The minimum direct gap, density and volume per atom of 13 crystals of two elements were determined by optB88-vdW calculations in CP2K 2026.2 and are presented below.

\begin{tabular}{lrrrr}
\hline
crystal & structure & minimum direct gap (eV) & density (g/cm³) & volume per atom (Å³) \\
\hline
Lu2O3 & R3m & 2.7 & 9.22 & 14.3 \\
CrSi2 & P6\_222 & 0.6 & 4.99 & 12.0 \\
Si7Ge & P-43m & 0.6 & 2.69 & 20.8 \\
AlN & wurtzite & 4.3 & 3.24 & 10.5 \\
GaSe & C2/m & 1.2 & 4.72 & 26.2 \\
GeO2 & P3\_221 & 3.3 & 4.27 & 13.6 \\
AlN & rock salt & 5.6 & 4.06 & 8.4 \\
SiGe & Pmma & 0.7 & 3.79 & 22.1 \\
BP & wurtzite & 2.9 & 2.93 & 11.8 \\
ZnSe & zinc blende & 1.0 & 5.03 & 23.8 \\
ZrF4 & Ccce & 5.4 & 4.59 & 12.1 \\
BaO2 & I4/mmm & 2.5 & 5.52 & 17.0 \\
InP & zinc blende & 0.2 & 4.53 & 26.7 \\
\hline
\end{tabular}

In general, the volume per atom is smaller where the minimum direct gap is larger, although the relation is not strict. A counterexample is given by BaO2 and CrSi2. With a minimum direct gap of 2.5 eV, BaO2 exceeds CrSi2 (0.6 eV) in this respect, but its volume per atom, 17.0 Å³, is larger than the 12.0 Å³ found for CrSi2. The largest volume per atom in the table, 26.7 Å³, belongs to InP, and the smallest, 8.4 Å³, to AlN (rock salt).